### Computed effective electron mass and mean nearest-neighbour distance of selected crystals of two elements

This entry collects calculated values of the effective electron mass and mean nearest-neighbour distance for 16 crystals of two elements. All calculations were carried out in GPAW at the SCAN level.

```
crystal             electron mass (mₑ)  mean nearest-neighbour distance (Å)
PbTe (rock salt)                 0.135                               3.2415
PbS (rock salt)                  0.163                               2.9758
NaBr (rock salt)                 0.328                               2.9639
Na3P (P6_3/mmc)                  0.138                               2.8679
GeTe (R3m)                       0.095                               2.8388
CdTe (zinc blende)               0.079                               2.8183
CdSe (zinc blende)               0.086                               2.6449
AlAs (zinc blende)               0.313                               2.4573
B2Te5 (I4/m)                     0.395                               2.3804
Si3Ge (P3m1)                     0.277                               2.3672
ZnS (wurtzite)                   0.196                               2.3237
MgO (wurtzite)                   0.364                               1.9683
BP (wurtzite)                    0.340                               1.9553
GeO2 (P4_12_12)                  0.436                               1.7559
CaC2 (I4/mmm)                    0.449                               1.6900
RbN3 (P4/mmm)                    0.630                               1.6486
```

For most pairs of crystals in the table, the one with the larger effective electron mass has the smaller mean nearest-neighbour distance. One departure from this pattern concerns PbS and CdTe. The effective electron mass of PbS is larger (0.163 mₑ against 0.079 mₑ), while its mean nearest-neighbour distance is larger (2.9758 Å against 2.8183 Å). Of all entries, the effective electron mass is largest for RbN3 and smallest for CdTe, the values being 0.630 mₑ and 0.079 mₑ respectively.